## Computed formation energy, volume per atom and density of crystals of three elements

For 11 crystals of three elements, the formation energy, volume per atom and density were computed with SIESTA using vdW-DF-cx. The values are collected in the table below. Strictly speaking, the mean atomic mass is not an outcome of the calculations but a consequence of the composition given by the formula.

| crystal | structure | formation energy (eV/atom) | mean atomic mass (u) | volume per atom (Å³) | density (g/cm³) |
|---|---|---|---|---|---|
| Li2TiO3 | C2/c | -2.9445 | 18.3 | 8.7 | 3.5 |
| MgCoO2 | P3m1 | -1.7019 | 28.8 | 11.8 | 4.1 |
| HfPbO3 | cubic perovskite | -2.7565 | 86.7 | 14.1 | 10.2 |
| AlCuO2 | I-42d | -1.9677 | 30.6 | 11.0 | 4.6 |
| LaGaO3 | cubic perovskite | -2.8823 | 51.3 | 11.8 | 7.2 |
| LiGaTe2 | I4/mcm | -0.5554 | 83.0 | 26.1 | 5.3 |
| TaCuS2 | P6_3mc | -0.9938 | 77.2 | 16.1 | 8.0 |
| MgCuO2 | P-6m2 | -1.7145 | 30.0 | 11.1 | 4.5 |
| SrMgGe | half-Heusler | -0.5127 | 61.5 | 28.7 | 3.6 |
| Cu2GeO4 | I4_1/amd | -0.9588 | 37.7 | 10.8 | 5.8 |
| ZrHfCl8 | P-1 | -2.1213 | 55.3 | 27.1 | 3.4 |

A larger volume per atom generally goes along with a higher mean atomic mass in this table. The tendency is not without exceptions. Thus MgCoO2 has a larger volume per atom than Cu2GeO4 (11.8 Å³ against 10.8 Å³), yet its mean atomic mass is lower: 28.8 u compared with 37.7 u.

Another departure concerns SrMgGe, whose volume per atom of 28.7 Å³ is larger than the 14.1 Å³ of HfPbO3. Even so, the mean atomic mass of SrMgGe (61.5 u) is lower than that of HfPbO3 (86.7 u). Averaged over the 7 crystals that contain oxygen, the volume per atom is 11.3 Å³, whereas the others average 24.5 Å³. At the upper end of the volume per atom values stands SrMgGe with 28.7 Å³. The lower end is held by Li2TiO3, with 8.7 Å³.